What the table holds is the change in volume per atom, distance to the site's neighbours and maximum gap near the Fermi level of 13 point defects in crystals that contain selenium, and every value comes from an r2SCAN calculation run in VASP 6.6.1.

```
crystal        crystal structure                      defect  change in volume (%)  mean distance to neighbours (Å)  max. gap near the Fermi level (eV)
GaCuSe2                    I-42d  Sc-doped, cell of 32 atoms                  4.00                           2.5720                                 0.5
InCuSe2                    I-42d  Hf-doped, cell of 32 atoms                  0.52                           2.5445                                 0.3
Rb2TeSe4                    C2/m                      25% Nb                  2.84                           2.5110                                 0.4
Mg2Cd4TeSe5                 P3m1  Al-doped, cell of 48 atoms                  0.10                           2.5395                                 0.9
ZrHf3Se8                   P-4m2                    12.5% Cl                 -2.66                           2.7283                                 0.3
Zn3TeSeS                    P3m1  Br-doped, cell of 36 atoms                  1.90                           2.6961                                 0.9
Cd2TeSe                     P3m1  Cl-doped, cell of 36 atoms                  1.37                           2.8928                                 0.6
Mg3Se2S                    P-3m1                    8.33% Al                 -0.03                           2.6668                                 1.3
Pb4TeSe2S                   Pmmm  As-doped, cell of 32 atoms                 -0.24                           2.9964                                 0.3
BeCd3SeS3                    R3m  As-doped, cell of 32 atoms                  0.01                           2.2599                                 1.4
Ba3SrH6Se12N2                P-6   P-doped, cell of 24 atoms                 -0.06                           1.6225                                 0.4
CdSe                    wurtzite  Ca-doped, cell of 36 atoms                  1.15                           2.8093                                 1.2
GaCdSbSe                     R3m                      25% Ag                 -1.40                           2.6537                                 0.6
```

If we look down the change in volume per atom column, Sc-doped GaCuSe2 has the largest change in volume per atom, 4.00 %, while ZrHf3Se8 with 12.5% Cl has the smallest change in volume per atom, -2.66 %. Knowing the change in volume per atom of one of these crystals wouldn't let us guess its maximum gap near the Fermi level with any confidence.